### Computed formation energy, elastic constant C12 and elastic constant C11 for a set of crystals of space group R-3m that contain antimony

This table gathers calculated values of the formation energy, elastic constant C12 and elastic constant C11 for 16 crystals of space group R-3m that contain antimony. All of them come from PET-MAD-S 1.6 calculations run in UPET.

```
crystal     formation energy (eV/atom)  C12 (GPa)  C11 (GPa)
GaInSb2                         0.0194      32.24         82
K2NaAu3Sb2                     -0.4560      13.80         37
LiAg4Sb2                       -0.0886      55.74         92
LiSbS2                         -0.7607      28.40         93
Zn6Sb3As                        0.0462      42.97         73
CdAg4Sb2                        0.0677      87.41         82
Mg4AlSb                        -0.1683      23.58         83
Ag4PbSb2                        0.0114      54.91        103
Ca2SbF                         -1.9661      61.74         28
SrZrSb2                        -1.0031      23.12         94
CaGa2Sb2                       -0.5637      25.00         91
Ca4GaSb                        -0.7108      21.29         51
MgSn2Sb2                       -0.1182      25.57         82
Y4GaSb                         -0.5954      45.68         76
Ga2SbF                         -0.5806      92.47         51
La2GaAu4Sb                     -0.7210      83.43         75
```

The values for elastic constant C11 and formation energy appear unrelated in this table. Among all entries, Ag4PbSb2 shows the highest elastic constant C11 and Ca2SbF the lowest elastic constant C11, with values of 103 GPa and 28 GPa respectively.